Computed maximum zone-centre phonon frequency without LO shift, lattice parameter a and band gap for crystals of space group P3m1

We calculate maximum zone-centre phonon frequency without LO shift, lattice parameter a and band gap for 12 crystals of space group P3m1 with r2SCAN+D4, running the unnamed code, and list the results below.

```
crystal     max. phonon at Γ, no LO shift (cm⁻¹)  a (Å)  band gap (eV)
NaInBr4                                      183   4.16            0.2
Ga3InTeSe3                                   296   3.89            0.3
Cd4SeS3                                      298   4.19            1.2
GaIn2Sb2P                                    308   4.36            0.0
GaInSeS                                      313   3.80            1.1
Ga4TeSe2S                                    319   3.80            1.1
In2AsP                                       331   4.22            0.6
Zn4SeS3                                      342   3.84            2.2
Ga2AsP                                       379   3.90            1.2
Al2AsP                                       450   3.92            2.0
Al4Te2SeS                                    457   3.88            1.4
GaAlN2                                       728   3.14            3.5
```

For the band gap, GaAlN2 leads the table with 3.5 eV, and GaIn2Sb2P comes last with 0.0 eV. The table shows the band gap mostly following the maximum zone-centre phonon frequency without LO shift: higher maximum zone-centre phonon frequency without LO shift, larger band gap. Not every pair follows the pattern. For In2AsP and Cd4SeS3, the maximum zone-centre phonon frequencies without LO shift are 331 cm⁻¹ and 298 cm⁻¹, so In2AsP has the higher maximum zone-centre phonon frequency without LO shift, yet the band gaps are 0.6 eV and 1.2 eV, and the band gap of In2AsP is the smaller one. The comparison of GaIn2Sb2P with Ga3InTeSe3 yields a further exception. Here GaIn2Sb2P shows the higher maximum zone-centre phonon frequency without LO shift, 308 cm⁻¹ against 296 cm⁻¹ for Ga3InTeSe3, and still its band gap is smaller, namely 0.0 eV rather than 0.3 eV. We split the table: 3 crystals contain aluminium and average 2.3 eV for the band gap, the remaining ones 0.9 eV.